Below you will find 6 crystals that contain tellurium. Their mean nearest-neighbour distances were calculated with PET-OMat-S, and UPET 0.3.1 was the program used. Keep in mind that the mean atomic mass needs no calculation of this kind, since the formula already fixes it.

```
crystal,structure,mean nearest-neighbour distance (Å),mean atomic mass (u)
PdTe,rock salt,2.7963,117
Na2Sb2TeSe3,Pm,2.9351,82
ZnCu2PbTe4,I-42m,2.6494,114
Mg4TeS3,P3m1,2.5020,40
Be4CdTeS4,R3m,2.1933,40
Mg4TeO7,F-43m,1.9319,28
```

Next, compare mean nearest-neighbour distance and mean atomic mass. In this table, a larger mean nearest-neighbour distance usually goes along with a higher mean atomic mass. Looking closely, Na2Sb2TeSe3 and PdTe do not fit the pattern. The mean nearest-neighbour distance is 2.9351 Å for Na2Sb2TeSe3 and 2.7963 Å for PdTe, while the mean atomic mass is 82 u for Na2Sb2TeSe3 and 117 u for PdTe, so the mean atomic mass of Na2Sb2TeSe3 is lower. Among these crystals, Na2Sb2TeSe3 has the largest mean nearest-neighbour distance (2.9351 Å). The smallest value, 1.9319 Å, is found for Mg4TeO7.